Results for crystals of space group C2/m that contain oxygen: maximum atomic spin moment, density and volume per atom

For 8 crystals of space group C2/m that contain oxygen, the maximum atomic spin moment, density and volume per atom were calculated in the unnamed code at the r2SCAN level and are listed in the table. Mean atomic masses come directly from the formulas, not from the calculations.

```json
[
  {"crystal": "VO2", "mean atomic mass (u)": 28, "max. spin moment of an atom (μB)": 1.0, "density (g/cm³)": 4.079, "volume per atom (Å³)": 11.26},
  {"crystal": "NaNiO2", "mean atomic mass (u)": 28, "max. spin moment of an atom (μB)": 0.8, "density (g/cm³)": 4.828, "volume per atom (Å³)": 9.78},
  {"crystal": "Al2NiCu3O6", "mean atomic mass (u)": 33, "max. spin moment of an atom (μB)": 1.4, "density (g/cm³)": 5.471, "volume per atom (Å³)": 10.10},
  {"crystal": "Na2CoSnO4", "mean atomic mass (u)": 36, "max. spin moment of an atom (μB)": 2.6, "density (g/cm³)": 5.275, "volume per atom (Å³)": 11.32},
  {"crystal": "CuCrO2", "mean atomic mass (u)": 37, "max. spin moment of an atom (μB)": 2.4, "density (g/cm³)": 5.659, "volume per atom (Å³)": 10.82},
  {"crystal": "Ba2CuP2O8", "mean atomic mass (u)": 41, "max. spin moment of an atom (μB)": 0.7, "density (g/cm³)": 4.210, "volume per atom (Å³)": 16.03},
  {"crystal": "CrAgO2", "mean atomic mass (u)": 48, "max. spin moment of an atom (μB)": 2.4, "density (g/cm³)": 6.698, "volume per atom (Å³)": 11.89},
  {"crystal": "GdGaO3", "mean atomic mass (u)": 55, "max. spin moment of an atom (μB)": 6.9, "density (g/cm³)": 7.152, "volume per atom (Å³)": 12.77}
]
```

The maximum atomic spin moment mostly follows the density. A crystal whose density is higher usually also has a larger maximum atomic spin moment. CuCrO2 and Na2CoSnO4 break the pattern. CuCrO2 has the higher density, 5.659 g/cm³ to 5.275 g/cm³, but its maximum atomic spin moment is smaller, 2.4 μB to 2.6 μB. The maximum atomic spin moment is largest for GdGaO3 and smallest for Ba2CuP2O8, with values of 6.9 μB and 0.7 μB.